We calculated density of states at the Fermi level and mean nearest-neighbour distance for 6 crystals that contain molybdenum. All values come from PBE+D3(BJ) calculations carried out in GPAW.

| crystal | structure | DOS at the Fermi level (states/eV per atom) | mean nearest-neighbour distance (Å) |
|---|---|---|---|
| NbMoTeSe3 | P3m1 | 0.88 | 2.592 |
| TiMoS4 | P-6m2 | 0.23 | 2.410 |
| VMoSe3S | P3m1 | 0.21 | 2.460 |
| MoSnSe2S2 | P-6m2 | 0.29 | 2.605 |
| MoSnSe2S2 | P3m1 | 0.25 | 2.552 |
| TaMoTeSe3 | P3m1 | 0.85 | 2.595 |

Among these crystals, MoSnSe2S2 (P-6m2) has the largest mean nearest-neighbour distance, 2.605 Å, and TiMoS4 has the smallest, 2.410 Å. On the whole, density of states at the Fermi level and mean nearest-neighbour distance rise together in this table: where the density of states at the Fermi level is higher, the mean nearest-neighbour distance is mostly larger too. The tendency does not hold for NbMoTeSe3 and MoSnSe2S2 (P-6m2). Although the density of states at the Fermi level of NbMoTeSe3 is higher (0.88 states/eV per atom compared with 0.29 states/eV per atom), its mean nearest-neighbour distance of 2.592 Å is smaller than the 2.605 Å of MoSnSe2S2 (P-6m2).